Calculated values of maximum atomic spin moment, gap between filled and empty levels, change in volume per atom and distance to the site's neighbours for 8 chromium-doped crystals follow. All runs used r2SCAN in VASP 6.6.1.

| crystal | crystal structure | defect | max. spin moment of an atom (μB) | gap between filled and empty levels (eV) | change in volume (%) | mean distance to neighbours (Å) |
|---|---|---|---|---|---|---|
| Cs2SnCl6 | Fm-3m | Cr-doped, cell of 36 atoms | 2.306 | 0.000 | -1.54 | 2.3052 |
| LiNbO3 | R3c | Cr-doped, cell of 40 atoms | 1.018 | 0.388 | -1.28 | 1.9299 |
| Hf3N4 | I-43d | Cr-doped, cell of 28 atoms | 2.253 | 0.044 | -0.59 | 2.2943 |
| KVH3 | cubic perovskite | Cr-doped, cell of 40 atoms | 3.788 | 0.000 | 0.05 | 1.9379 |
| Cu2O | Pn-3m | Cr-doped, cell of 24 atoms | 3.968 | 0.143 | 1.38 | 1.9681 |
| Cu2ZnSnSe4 | I-4 | Cr-doped, cell of 32 atoms | 4.023 | 0.000 | 1.51 | 2.5311 |
| Si3N4 | P6_3/m | Cr-doped, cell of 28 atoms | 1.894 | 1.245 | 1.76 | 1.8377 |
| Al2SiO5 | Pnma | Cr-doped, cell of 32 atoms | 1.837 | 1.970 | 1.80 | 1.7639 |

Cr-doped Cu2ZnSnSe4 has the largest distance to the site's neighbours in the table (2.5311 Å), and Cr-doped Al2SiO5 has the smallest (1.7639 Å). The gap between filled and empty levels tends to be smaller where the distance to the site's neighbours is larger. Cr-doped Hf3N4 runs against this: its distance to the site's neighbours is larger than that of Cr-doped KVH3 (2.2943 Å against 1.9379 Å), but its gap between filled and empty levels is larger (0.044 eV against 0.000 eV). Averaged over the 3 crystals that contain oxygen, the distance to the site's neighbours is 1.8873 Å. The remaining crystals average 2.1812 Å.